Calculated mean nearest-neighbour distance and electron affinity are given for 12 films that contain scandium. The calculations used PBEsol and were run in Quantum ESPRESSO 7.5.

| crystal | crystal structure | film | mean nearest-neighbour distance (Å) | electron affinity (eV) |
|---|---|---|---|---|
| YScO3(010) | P2_1/m | 3.7 Å | 2.0383 | 1.739 |
| LaYSc2O6(010) | Cm | 6.9 Å | 2.0423 | 1.740 |
| ScGaN2(010) | Pmc2_1 | 17.8 Å | 1.9764 | 2.131 |
| Sc3Al2N5(110) | I4/mmm | 4.3 Å | 2.0460 | 2.372 |
| Sc2GaN3(001) | I4/mmm | 6.6 Å | 2.0980 | 2.582 |
| Y2Sc2InN5(110) | I4mm | 7.0 Å | 2.2272 | 2.589 |
| Sc3InN4(110) | P4/mmm | 6.8 Å | 2.1947 | 2.767 |
| ScInO3(0001) | R-3 | 4.8 Å | 2.0054 | 3.229 |
| ScInN2(11-20) | P3m1 | 7.1 Å | 2.0526 | 3.286 |
| ScTaO4(001) | C2/m | 19.5 Å | 1.9322 | 3.314 |
| ScN(001) | rock salt | 6.7 Å | 2.1790 | 3.471 |
| ScZnInO4(11-20) | R3m | 8.5 Å | 1.9855 | 3.503 |

Sorting the crystals by electron affinity gives no systematic ordering of the mean nearest-neighbour distance. For the 3 crystals in the table that contain yttrium, the electron affinity averages 2.023 eV. The remaining crystals average 2.962 eV. Of the crystals listed, ScZnInO4(11-20) has the largest electron affinity, at 3.503 eV, and YScO3(010) the smallest, at 1.739 eV.